## Crystals of space group Pm that contain antimony: lattice parameter b, transverse speed of sound and estimated Vickers hardness

The table below lists the lattice parameter b, transverse speed of sound and estimated Vickers hardness of 15 crystals of space group Pm that contain antimony, calculated with PET-OMat-S+D3(BJ) in UPET.

| crystal | b (Å) | transverse speed of sound (km/s) | estimated Vickers hardness (GPa) |
|---|---|---|---|
| AlGaInSb3 | 4.44 | 2.15 | 4 |
| Ga4SbAsP2 | 4.01 | 2.81 | 6 |
| AlInSbAs | 4.32 | 2.29 | 4 |
| AlGaSbAs | 4.19 | 2.61 | 5 |
| Al3InSbAsP2 | 4.09 | 2.97 | 5 |
| Al2Ga2In2Sb5As | 4.39 | 2.21 | 4 |
| Ga2In2Sb2AsP | 4.28 | 2.17 | 4 |
| In4SbAsP2 | 4.32 | 2.19 | 4 |
| Al2In2SbAsP2 | 4.16 | 2.62 | 5 |
| Al4SbAsP2 | 4.01 | 3.27 | 5 |
| AlGaInSbAs2 | 4.23 | 2.42 | 4 |
| Al2GaInSb2As2 | 4.25 | 2.37 | 4 |
| AlGaInSb2As | 4.32 | 2.27 | 4 |
| AlIn3SbAsP2 | 4.21 | 2.31 | 4 |
| Ga2B2Sb2AsP | 3.74 | 2.80 | 6 |

Across the table, transverse speed of sound and lattice parameter b tend to move in opposite directions: where the transverse speed of sound is higher, the lattice parameter b is mostly smaller. Compared with Ga2In2Sb2AsP, AlInSbAs has the higher transverse speed of sound (2.29 km/s against 2.17 km/s), but its lattice parameter b, 4.32 Å, is larger than the 4.28 Å of Ga2In2Sb2AsP. Among these crystals, the largest lattice parameter b belongs to AlGaInSb3, at 4.44 Å, and the smallest to Ga2B2Sb2AsP, at 3.74 Å.